For 8 crystals of space group Fdd2, the table gives the density and volume per atom as calculated with PBE. The calculations were run in VASP. No calculation is involved in the mean atomic mass, which is obtained from the formula.

| crystal | density (g/cm³) | volume per atom (Å³) | mean atomic mass (u) |
|---|---|---|---|
| C | 2.68 | 7.44 | 12 |
| AlN | 3.48 | 9.77 | 20 |
| Li2H | 0.71 | 11.64 | 5 |
| Li3O | 1.23 | 12.43 | 9 |
| NaF | 2.33 | 14.96 | 21 |
| Ti | 4.63 | 17.16 | 48 |
| LiP3 | 2.19 | 18.92 | 25 |
| CdS | 5.08 | 23.59 | 72 |

- The density ranges from 0.71 g/cm³ for Li2H to 5.08 g/cm³ for CdS.
- In this table, a higher mean atomic mass mostly goes along with a higher density.
- One exception is LiP3 compared with C: its mean atomic mass is higher, 25 u against 12 u, but its density of 2.19 g/cm³ is lower than the 2.68 g/cm³ of C.
- That LiP3 is less dense than C while having heavier atoms follows from the space they occupy. The volume per atom is 18.92 Å³ for LiP3 and 7.44 Å³ for C, and because density is mean atomic mass over volume per atom, the larger volume makes LiP3 the less dense one.
- The 3 crystals that contain lithium have a mean density of 1.38 g/cm³, against 3.64 g/cm³ for the rest.